## Computed band gap, mean nearest-neighbour distance and density of crystals of space group R3c that contain selenium

The table holds calculated band gap, mean nearest-neighbour distance and density. It covers 6 crystals of space group R3c that contain selenium. The method is PBEsol, and the program is Quantum ESPRESSO 7.5. Measured band gaps are usually larger than those from PBEsol.

```
crystal  band gap (eV)  mean nearest-neighbour distance (Å)  density (g/cm³)
AlBiSe3          0.945                               2.6008             6.40
NaTaSe3          0.595                               2.5282             6.17
LiTaSe3          0.547                               2.4859             6.62
NaNbSe3          0.534                               2.5178             4.88
MgSiSe3          0.394                               2.4392             4.58
MgGeSe3          0.157                               2.4966             4.96
```

The mean nearest-neighbour distance ranges from 2.4392 Å for MgSiSe3 to 2.6008 Å for AlBiSe3. Where the mean nearest-neighbour distance is larger, the band gap is usually larger too. NaNbSe3 and LiTaSe3 are one exception to this. The mean nearest-neighbour distance of NaNbSe3 is larger (2.5178 Å against 2.4859 Å). Its band gap is smaller (0.534 eV against 0.547 eV).